# A table of minimum direct gaps for crystals that contain gallium

The table lists the calculated minimum direct gaps of 7 crystals that contain gallium, obtained at the HSE06 level with VASP. All crystal structures had been relaxed beforehand using r2SCAN. The column of mean atomic masses derived from the formulas, not from the calculations.

| crystal | mean atomic mass (u) | minimum direct gap (eV) |
|---|---|---|
| GaHgSbTe (R3m) | 129.92 | 0.2 |
| Ga2TeSeS (Cc) | 75.62 | 2.9 |
| AlGaAsP (R3m) | 50.65 | 2.1 |
| Sc2GaInS6 (P-6m2) | 46.68 | 1.1 |
| Sc3Ga2InN6 (C2) | 39.43 | 2.9 |
| KGaSiO4 (P6_3) | 28.70 | 5.9 |
| GaAl3N4 (R-3m) | 25.84 | 5.4 |

The minimum direct gap ranged from 0.2 eV for GaHgSbTe to 5.9 eV for KGaSiO4. Broadly, the crystals with the higher mean atomic masses were those with the smaller minimum direct gaps. Not every pair followed this tendency. Ga2TeSeS had the higher mean atomic mass (75.62 u against 46.68 u for Sc2GaInS6), yet its minimum direct gap was larger: 2.9 eV against 1.1 eV. The calculations left open whether all of these crystals could be made. A few existed only as predictions on paper.